Using VASP and r2SCAN, we obtained the minimum direct gaps of 10 crystals that contain oxygen, listed in the table that follows. The geometries used throughout were relaxed beforehand with PBEsol, a different method from the one used for the properties. We include the mean atomic mass for reference. It is obtained from the formula, not computed. The calculations do not establish that every crystal in this set can be made. Some exist only on paper.

| crystal | mean atomic mass (u) | minimum direct gap (eV) |
|---|---|---|
| TaAlO4 (C2/m) | 45.32 | 4.9 |
| KScHf2O6 (Amm2) | 53.70 | 4.3 |
| Li2NbSbO6 (R3) | 32.45 | 3.6 |
| HfSi2GeO8 (Imm2) | 36.27 | 3.4 |
| Ge2SeSO6 (Pm) | 35.23 | 3.2 |
| NaTaO3 (P4/mbm) | 50.39 | 3.1 |
| NaHf2BiO6 (I-42m) | 68.49 | 2.8 |
| ScIn2BiO6 (P-3m1) | 57.96 | 2.5 |
| MgAs2O6 (P4_2/mnm) | 30.02 | 1.2 |
| AgIO4 (I-42m) | 49.79 | 1.0 |

Comparing the minimum direct gap with the mean atomic mass, no clear trend emerges across these crystals. At the top end of the minimum direct gap values sits TaAlO4 with 4.9 eV. At the bottom end is AgIO4 with 1.0 eV.